Calculated density, mean nearest-neighbour distance and band gap for crystals of space group R-3m that contain phosphorus

I ran PBEsol calculations in GPAW on 10 crystals of space group R-3m that contain phosphorus, and the table below collects their density, mean nearest-neighbour distance and band gap. The column for mean atomic mass is derived from each formula, not computed.

```
crystal	mean atomic mass (u)	density (g/cm³)	mean nearest-neighbour distance (Å)	band gap (eV)
K4BeP2	32.5	1.73	2.72	1.17
K4ZnP2	40.5	2.04	2.81	0.99
K4CdP2	47.2	2.25	2.89	0.88
Ca6As3P	49.6	2.65	2.89	0.87
K4HgP2	59.8	2.86	2.89	0.99
Na6BiP	47.2	3.24	3.02	0.00
Ca3P2O8	23.9	3.49	1.72	5.57
Al2SbP	51.7	4.45	2.61	0.00
As3P	63.9	5.40	2.41	0.00
TaNbP2	84.0	8.81	2.51	0.00
```

The series K4ZnP2 0.99 eV, K4CdP2 0.88 eV, K4HgP2 0.99 eV varies a single element down its group. The band gap shows no steady trend. As a rule, the mean atomic mass is lower where the band gap is larger, with some exceptions. Compare K4HgP2 with Na6BiP: K4HgP2 has the larger band gap (0.99 eV versus 0.00 eV), but a mean atomic mass (59.8 u) that is higher than that of Na6BiP (47.2 u).